This table covers 13 crystals that contain germanium. The columns give density and mean nearest-neighbour distance, calculated with PBE using VASP 6.6.1. The mean atomic mass is not a result of the calculations. It follows from the formula.

| crystal | structure | mean atomic mass (u) | density (g/cm³) | mean nearest-neighbour distance (Å) |
|---|---|---|---|---|
| Ta5Ge3 | I4/mcm | 140 | 13.86 | 2.65 |
| Si5Ge3 | P3m1 | 45 | 3.45 | 2.40 |
| MoGe3 | Pm-3n | 78 | 7.99 | 2.61 |
| CoNiRuGe6 | C2/c | 73 | 7.47 | 2.48 |
| Si9Ge7 | P3m1 | 48 | 3.63 | 2.41 |
| Ge7Sn5 | P3 | 92 | 5.28 | 2.60 |
| Cd2AuPtGe2 | R-3m | 127 | 9.85 | 2.71 |
| Ge3SnSb4 | P-3m1 | 103 | 6.54 | 2.94 |
| Ge3Sn2 | R-3m | 91 | 5.25 | 2.60 |
| GeSn3O8 | P3 | 46 | 3.36 | 1.87 |
| Fe6SiGe | P4/mmm | 54 | 7.73 | 2.53 |
| LaMn2Ge2 | I4/mmm | 79 | 7.15 | 2.60 |
| Si4Ge3Pb3 | Cm | 95 | 5.72 | 2.54 |

The highest density belongs to Ta5Ge3. The lowest belongs to GeSn3O8. The density and the mean nearest-neighbour distance tend to rise together. One exception involves CoNiRuGe6 and Ge7Sn5. Of the two, CoNiRuGe6 has the higher density, 7.47 g/cm³ to 5.28 g/cm³. Its mean nearest-neighbour distance, at 2.48 Å, is smaller than the 2.60 Å of Ge7Sn5.